Calculated bulk modulus, elastic constant C33, minimum optical phonon frequency and mean nearest-neighbour distance for crystals of space group P4/mmm

For 14 crystals of space group P4/mmm we calculated the bulk modulus, elastic constant C33, minimum optical phonon frequency and mean nearest-neighbour distance with PET-MAD-S 1.6, using UPET, and the results are collected in the table below.

\begin{tabular}{lrrrr}
\hline
crystal & bulk modulus (GPa) & C33 (GPa) & min. optical phonon at Γ (cm⁻¹) & mean nearest-neighbour distance (Å) \\
\hline
Cs4WSnCl12 & 11.3 & 16.4 & 40.9 & 2.6950 \\
NaInICl & 18.3 & 47.4 & -101.5 & 3.1038 \\
Tl2IBr & 20.2 & 40.5 & 16.1 & 3.5536 \\
Cs2GeSnBr6 & 22.2 & 48.8 & -116.1 & 3.0318 \\
Tl2BrCl & 22.6 & 41.2 & 14.2 & 3.3766 \\
CsSnBrCl2 & 23.6 & 50.5 & -42.6 & 3.0389 \\
ScH2F & 57.4 & 297.3 & -184.9 & 1.9635 \\
Rb2CaZnF6 & 62.5 & 126.6 & 72.0 & 2.2523 \\
HfTeF2 & 81.5 & 286.9 & 45.7 & 2.2542 \\
Ti4Al5Ag & 107.1 & 156.3 & 62.1 & 2.8206 \\
TiNb3 & 115.5 & 129.4 & 108.5 & 2.8507 \\
NbAl6W & 135.1 & 303.2 & 113.5 & 2.6934 \\
VAu3 & 135.3 & 151.7 & 44.9 & 2.7726 \\
TlPt5Pb & 145.3 & 168.8 & 55.1 & 2.8084 \\
\hline
\end{tabular}

On the whole, crystals with a higher bulk modulus also tend to have a higher elastic constant C33, although the trend is not without exceptions. TiNb3 and ScH2F go against this tendency: with a bulk modulus of 115.5 GPa, TiNb3 exceeds ScH2F (57.4 GPa) in this respect, yet its elastic constant C33, 129.4 GPa, is lower than that of ScH2F, 297.3 GPa.

The same holds for VAu3 relative to HfTeF2, where the bulk modulus is higher for VAu3 (135.3 GPa versus 81.5 GPa) while the elastic constant C33 is lower for VAu3, at 151.7 GPa against 286.9 GPa. The mean elastic constant C33 is 38.9 GPa among the 4 crystals that contain chlorine and 170.9 GPa among those that do not.

In the phonon table, negative frequencies stand for imaginary ones, and an imaginary frequency means that the structure is not stable in this form.